For 9 point defects in crystals that contain phosphorus, the table reports the outward shift of the neighbours, maximum shift of a host atom, defect formation energy and density of states near the Fermi level as calculated with LDA in the unnamed plane-wave code.

\begin{tabular}{lrrrrrr}
\hline
crystal & crystal structure & defect & mean outward shift of neighbours (Å) & max. shift of a host atom (Å) & defect formation energy (eV) & DOS within 0.4 eV of the Fermi level (states/eV per atom) \\
\hline
MnRhP4 & P2/m & P-on-Mn antisite, cell of 24 atoms & 0.12 & 0.177 & 4.1 & 0.281 \\
MgZn2As2P4 & P-42m & Mg vacancy, cell of 35 atoms & -0.09 & 0.776 & 2.0 & 0.289 \\
Ga5AsP2N2 & R3m & P vacancy (site 2 of 2), cell of 39 atoms & -0.19 & 0.270 & 2.5 & 0.127 \\
Nb4P3C & P3m1 & Nb vacancy (site 6 of 8), cell of 47 atoms & -0.22 & 0.251 & 1.9 & 0.447 \\
Co2P & I4/mmm & Co vacancy, +1.5\% biaxial strain in the (001) plane, cell of 23 atoms & 0.03 & 0.059 & 1.7 & 0.623 \\
Mg4P2Se & P4/mmm & P-on-Se antisite, cell of 28 atoms & -0.08 & 0.095 & 1.8 & 0.482 \\
LiFeP & P4/nmm & Fe vacancy, cell of 23 atoms & -0.03 & 0.038 & 1.9 & 0.449 \\
BaPtP & P2\_13 & P vacancy, cell of 23 atoms & 0.35 & 0.350 & 3.2 & 0.408 \\
Al2Ga4PN5 & P3m1 & N vacancy (site 3 of 5), cell of 35 atoms & -0.17 & 0.559 & 3.3 & 0.121 \\
\hline
\end{tabular}

At 0.623 states/eV per atom, the density of states near the Fermi level of the Co vacancy in Co2P is the highest in the table. The lowest density of states near the Fermi level belongs to the N vacancy in Al2Ga4PN5, with 0.121 states/eV per atom. The defect formation energy and the density of states near the Fermi level mostly run in opposite directions: a higher defect formation energy usually comes with a lower density of states near the Fermi level. Compared with the P vacancy in Ga5AsP2N2, the P-on-Mn antisite in MnRhP4 has a higher defect formation energy (4.1 eV against 2.5 eV) and still a density of states near the Fermi level that is higher (0.281 states/eV per atom against 0.127 states/eV per atom).